# The minimum direct gaps of crystals that contain indium

I ran HSE06 calculations in PySCF for 9 crystals that contain indium, and the table gives the minimum direct gaps that came out of them. The geometries were fixed in advance by a relaxation with r2SCAN, and these calculations used them as they were. I did not calculate the mean atomic mass. It comes directly from the chemical formula.

| crystal | structure | mean atomic mass (u) | minimum direct gap (eV) |
|---|---|---|---|
| InCdPS | R3m | 73 | 1.4 |
| Al2InSbAs2 | Imm2 | 73 | 1.1 |
| InAlSb2 | R3m | 96 | 1.0 |
| AlInSbP | Pmm2 | 74 | 0.8 |
| Ga3InAs4 | P-43m | 78 | 0.8 |
| AlGa2InSb4 | Pmm2 | 96 | 0.7 |
| In2AsP | Pmn2_1 | 84 | 0.6 |
| AlIn3Sb2As2 | C2 | 96 | 0.6 |
| InSe | I4/mcm | 97 | 0.3 |

The largest minimum direct gap in the table belongs to InCdPS, at 1.4 eV, and the smallest to InSe, at 0.3 eV. Crystals with a larger minimum direct gap mostly have a lower mean atomic mass. Compare InAlSb2 with In2AsP. Although InAlSb2 has the larger minimum direct gap, 1.0 eV against 0.6 eV, its mean atomic mass of 96 u is higher than that of In2AsP, 84 u.